Below are 8 point defects in crystals that contain aluminium. For each, the change in volume per atom and distance to the site's neighbours were calculated with PET-OMat-S, using UPET.

```
crystal	crystal structure	defect	change in volume (%)	mean distance to neighbours (Å)
LiAlH4	P-43m	Ge-doped, cell of 48 atoms	1.9	1.542
AlAs	wurtzite	Ge-doped, cell of 48 atoms	0.2	2.501
AlAgSeS	R3m	As-doped, +3% biaxial strain in the (0001) plane, cell of 28 atoms	0.4	2.549
Al2Co	P-3m1	25% Zn	3.0	2.735
Al3Pt5	Pbam	Ge-doped, cell of 32 atoms	0.5	2.784
NbAl10Mo	R-3	Si-doped, cell of 48 atoms	-0.4	2.802
NbAl2Ni	I-4m2	Sn-doped, cell of 36 atoms	1.5	2.848
Ti4Al3Mo	Cm	12.5% Nb, −3% biaxial strain in the (100) plane	0.6	2.936
```

No clear connection between the change in volume per atom and the distance to the site's neighbours can be seen here.